Interlayer binding energy and mean nearest-neighbour distance of sheets that contain platinum

The table below lists interlayer binding energy and mean nearest-neighbour distance for 9 sheets that contain platinum, calculated with PBE+D3(BJ) in GPAW 26.7.0.

| crystal | form | binding energy of the two layers (J/m²) | mean nearest-neighbour distance (Å) |
|---|---|---|---|
| PtTe2 | parallel, Te over Te | 0.30 | 2.6860 |
| PtTeSe | turned 180°, Te over Te | 0.59 | 2.5969 |
| PtBrCl | parallel, Br over Cl | 0.23 | 2.5617 |
| PtSe2 | parallel, Se over a deeper Se | 0.56 | 2.5183 |
| Pt2TeS | turned 180°, S over Pt | 0.84 | 2.4652 |
| PtSeS | turned 180°, S over Pt | 0.51 | 2.4448 |
| PtS2 | turned 180°, S over S | 0.26 | 2.3919 |
| NiPtSe2 | turned 180°, Se over Ni | 0.70 | 2.3727 |
| PtO2 | turned 180°, O over O | 0.27 | 2.0426 |

Of all entries, PtTe2 has the largest mean nearest-neighbour distance (2.6860 Å) and PtO2 the smallest (2.0426 Å). In this table the interlayer binding energy and the mean nearest-neighbour distance show no clear relation.